This section reports band gap, volume per atom and basal-plane phonon-limited electron mobility at 300 K of 13 crystals that contain oxygen, computed with r2SCAN in VASP. For the mobility, the bands were fitted to HSE06 in VASP, and the electron–phonon couplings come from a GGA in Quantum ESPRESSO. The column of mean atomic mass is included for reference and is determined by composition alone.

```
crystal   structure  band gap (eV)  mean atomic mass (u)  volume per atom (Å³)  basal-plane phonon-limited electron mobility at 300 K (cm²/(V s))
MgO       NiAs type           5.38                  20.2                  9.36                                                              281.9
Ga2O3           R3m           2.62                  37.5                 10.26                                                              223.9
ZnO             R3m           1.18                  40.7                 11.88                                                              372.0
CaZn3O4        R-3m           2.20                  37.5                 10.68                                                              232.0
MgGaInO4        R3m           2.73                  39.0                 11.65                                                              271.4
Hf2N2O       I4/mmm           2.38                  80.2                 17.15                                                              272.3
MgZn2O3       P-3m1           2.58                  33.8                  9.60                                                              259.1
ZrHfN2O        I4mm           2.19                  62.7                 17.48                                                              273.5
HfTiN2O        I4mm           1.40                  54.1                 15.65                                                              222.5
ZrTeO        P4/nmm           0.90                  78.3                 20.67                                                               24.6
In2O3           R3m           1.09                  55.5                 13.50                                                              280.0
Zn3CdO4        R-3m           0.87                  46.6                 10.59                                                              427.6
ZnBeO2        I-42d           3.36                  26.6                  9.01                                                              191.6
```

No clear relation between the band gap and the basal-plane phonon-limited electron mobility at 300 K is apparent in this table. The highest basal-plane phonon-limited electron mobility at 300 K in the table belongs to Zn3CdO4 (427.6 cm²/(V s)), the lowest to ZrTeO (24.6 cm²/(V s)).